# Computed minimum direct gap and mean nearest-neighbour distance of selected crystals that contain arsenic

We calculated the minimum direct gap and mean nearest-neighbour distance of 11 crystals that contain arsenic with rVV10, using VASP 6.6.1. The results are collected in the table. Mind that the mean atomic mass is not calculated here. It is fixed by the chemical formula.

| crystal | structure | minimum direct gap (eV) | mean atomic mass (u) | mean nearest-neighbour distance (Å) |
|---|---|---|---|---|
| AlB5As6 | P-62m | 0.6 | 44.21 | 2.0126 |
| LuPbAsI2 | P-6m2 | 0.8 | 142.18 | 3.0729 |
| AsS2 | C2/m | 1.2 | 46.35 | 2.2274 |
| MoAsF | R3m | 1.3 | 63.29 | 2.3403 |
| AsTeS2 | P1 | 0.5 | 66.66 | 2.3640 |
| ScPbAsI2 | P-6m2 | 0.8 | 116.18 | 3.0208 |
| GaB2As3 | Imm2 | 0.8 | 52.68 | 2.1666 |
| AsSe2 | C2 | 0.8 | 77.62 | 2.4527 |
| Ga2B2AsN3 | Pmm2 | 1.1 | 34.75 | 1.7297 |
| YPbAsI2 | P-6m2 | 0.6 | 124.97 | 3.0997 |
| Ge2As2Te5 | P-3m1 | 0.4 | 103.68 | 2.9656 |

- The mean nearest-neighbour distance ranges from 1.7297 Å for Ga2B2AsN3 to 3.0997 Å for YPbAsI2.
- On the whole, a higher mean atomic mass goes together with a larger mean nearest-neighbour distance in this table.
- The tendency does not hold for LuPbAsI2 and YPbAsI2. With 142.18 u against 124.97 u, LuPbAsI2 has the higher mean atomic mass, but with 3.0729 Å against 3.0997 Å, its mean nearest-neighbour distance is smaller.